# Calculated substitution energy and distance to the site's neighbours of tin-doped crystals that contain nitrogen

Below are the substitution energy and distance to the site's neighbours of 11 tin-doped crystals that contain nitrogen. These were computed, not measured. We used PBE as run in the unnamed plane-wave code.

```
crystal     crystal structure                                                             defect  substitution energy (eV)  mean distance to neighbours (Å)
TaMoN2                  P-3m1                                         Sn-doped, cell of 32 atoms                       4.3                             2.38
TiNb3N4                 P-6m2                                         Sn-doped, cell of 32 atoms                       5.7                             2.35
Sc4In3N7                 C2/m                                         Sn-doped, cell of 28 atoms                       0.8                             2.26
Sc3InN4                  C2/m                                         Sn-doped, cell of 48 atoms                       0.4                             2.26
ScAlIn2N4                P2/m  Sn-doped, −1% biaxial strain in the (001) plane, cell of 32 atoms                       0.9                             2.23
ScAlN2                  P-3m1                                         Sn-doped, cell of 48 atoms                       5.3                             2.21
InAlN2                  I-42d                                         Sn-doped, cell of 32 atoms                       0.9                             2.15
GaInN2                    R3m                                         Sn-doped, cell of 28 atoms                       1.3                             2.14
ScAlGa2N4               P-42m                                         Sn-doped, cell of 32 atoms                       4.3                             2.14
ScAl2In3N6               P31m                                         Sn-doped, cell of 36 atoms                       0.7                             2.10
AlGaB4N6                   Cm                                         Sn-doped, cell of 72 atoms                       8.0                             2.02
```

The largest distance to the site's neighbours belonged to Sn-doped TaMoN2. It came to 2.38 Å. The smallest belonged to Sn-doped AlGaB4N6, at 2.02 Å. No clear pattern connected substitution energy with distance to the site's neighbours among these crystals. The mean distance to the site's neighbours was 2.10 Å for the 3 crystals that contain gallium. It was 2.24 Å for all other crystals. The defects carried no charge. Their energies assumed atoms were exchanged with the pure elements.